Calculations with PBE in VASP provide the net spin moment per atom and basal-plane product of resistivity and mean free path of the 8 crystals of two elements compiled below.

\begin{tabular}{lrr}
\hline
crystal & net moment per atom (μB) & basal-plane product of resistivity and mean free path (×10⁻¹⁶ Ω m²) \\
\hline
AlCo (NiAs type) & 0.325 & 10.8 \\
TiAl5 (P-62m) & 0.334 & 14.4 \\
CoIr (P4/mmm) & 0.544 & 4.2 \\
TiGa2 (P6/mmm) & 0.146 & 14.2 \\
MnAl (P4/mmm) & 1.174 & 11.2 \\
TiAl (WC type) & 0.021 & 6.8 \\
AlCo3 (P-6m2) & 1.014 & 7.9 \\
FeNi3 (P-6m2) & 1.078 & 5.7 \\
\hline
\end{tabular}

Among the entries, the largest net spin moment per atom belongs to MnAl, at 1.174 μB, and the smallest to TiAl, at 0.021 μB. In this set, basal-plane product of resistivity and mean free path and net spin moment per atom do not appear to be related in any clear way. Averaged over the 3 crystals that contain titanium, the net spin moment per atom is 0.167 μB. For the remaining crystals, the mean is 0.827 μB.